## A table of elastic constant C44, lattice parameter a and Poisson's ratio for crystals of space group Fm-3m

The table below lists the elastic constant C44, lattice parameter a and Poisson's ratio of 7 crystals of space group Fm-3m, all calculated with r2SCAN+D3(BJ) in GPAW.

| crystal | C44 (GPa) | a (Å) | Poisson's ratio |
|---|---|---|---|
| Li3Ag | 21.19 | 6.3586 | 0.37 |
| Li3In | 29.88 | 6.5628 | 0.24 |
| Li3Pb | 36.81 | 6.5894 | 0.22 |
| Li3Ge | 49.09 | 6.1429 | 0.20 |
| Li3Bi | 47.74 | 6.6342 | 0.18 |
| Li3As | 65.81 | 6.0511 | 0.16 |
| Li3P | 73.96 | 5.8761 | 0.16 |

Where the elastic constant C44 is higher, the Poisson's ratio is mostly lower. An exception to the tendency is found in Li3Ge and Li3Bi, where the elastic constant C44 is higher for Li3Ge (49.09 GPa versus 47.74 GPa) while the Poisson's ratio of Li3Ge is higher (0.20 versus 0.18).